This table holds calculated density and mean nearest-neighbour distance of 19 crystals of three elements. Method: PET-OMAD-S, program: UPET 0.3.1. The mean atomic mass is not a calculated result. It follows from the formula.

| crystal | mean atomic mass (u) | density (g/cm³) | mean nearest-neighbour distance (Å) |
|---|---|---|---|
| La3GeI5 (P-1) | 125 | 5.34 | 3.025 |
| AuSbSe2 (P3m1) | 119 | 6.86 | 2.613 |
| CaLaCd2 (Heusler) | 101 | 5.95 | 3.321 |
| TaInS2 (P-6m2) | 90 | 7.42 | 2.533 |
| Cd3Se2S (P3m1) | 88 | 5.41 | 2.577 |
| Ga3NiRu2 (P-3m1) | 78 | 10.12 | 2.531 |
| AlCuRh2 (P4/mmm) | 74 | 9.65 | 2.549 |
| CsK3Br4 (Pm-3m) | 71 | 3.05 | 3.386 |
| MoSiGe (P2_1/m) | 66 | 7.41 | 2.528 |
| SiPbC2 (P6_3mc) | 65 | 7.69 | 1.973 |
| W3SiO8 (Immm) | 59 | 9.66 | 1.857 |
| TaSiC2 (Pmm2) | 58 | 8.50 | 1.810 |
| Ga2InN3 (Cm) | 49 | 6.47 | 1.977 |
| Sr2Cu3O5 (Immm) | 45 | 6.09 | 2.068 |
| ZrTiC2 (R-3m) | 41 | 5.98 | 2.222 |
| GaAlP2 (Pmc2_1) | 40 | 3.24 | 2.356 |
| Sc2VN3 (P-3m1) | 30 | 5.04 | 2.139 |
| ScAlN2 (P-6m2) | 25 | 3.58 | 2.028 |
| LiBC (P6_3/mmc) | 10 | 2.20 | 1.836 |

The mean atomic mass and the mean nearest-neighbour distance tend to rise together: a higher mean atomic mass mostly comes with a larger mean nearest-neighbour distance. An exception: SiPbC2 has a higher mean atomic mass than GaAlP2 (65 u against 40 u), while its mean nearest-neighbour distance is smaller (1.973 Å against 2.356 Å). W3SiO8 is also an exception. Its mean atomic mass is higher than that of Sc2VN3 (59 u against 30 u), yet its mean nearest-neighbour distance is smaller (1.857 Å against 2.139 Å).